Crystals of space group P6_3/mmc: density of states near the Fermi level and formation energy

Using PBEsol as implemented in Quantum ESPRESSO, we obtain the density of states near the Fermi level and formation energy of 12 crystals of space group P6_3/mmc, shown in the table. The mean atomic mass follows from the formula alone and is not a result of the calculations.

| crystal | DOS within 0.2 eV of the Fermi level (states/eV per atom) | mean atomic mass (u) | formation energy (eV/atom) |
|---|---|---|---|
| Sc2Al | 1.312 | 39.0 | -0.3595 |
| Ru3Mo | 0.979 | 99.8 | -0.0591 |
| Au2Pt | 0.503 | 196.3 | 0.1492 |
| BaCoO3 | 0.457 | 48.9 | -1.9331 |
| LaZnPd2 | 0.428 | 104.3 | -0.7226 |
| BaZrTe3 | 0.409 | 122.3 | -1.1772 |
| Ti2SnB | 0.353 | 56.3 | -0.5669 |
| AlCu3 | 0.303 | 54.4 | -0.2017 |
| Mg3Au | 0.294 | 67.5 | -0.3961 |
| InAu2 | 0.245 | 169.6 | -0.1122 |
| InAg2 | 0.228 | 110.2 | -0.0340 |
| InCu2 | 0.177 | 80.6 | 0.0639 |

The density of states near the Fermi level ranges from 0.177 states/eV per atom for InCu2 to 1.312 states/eV per atom for Sc2Al. The density of states near the Fermi level and the formation energy show no clear relation in this table.

Crystals that contain indium, 3 in number, reach a mean density of states near the Fermi level of 0.217 states/eV per atom, while the others reach 0.560 states/eV per atom. In the series InCu2 0.177 states/eV per atom, InAg2 0.228 states/eV per atom, InAu2 0.245 states/eV per atom, where only one element moves down its group, the density of states near the Fermi level rises at every step.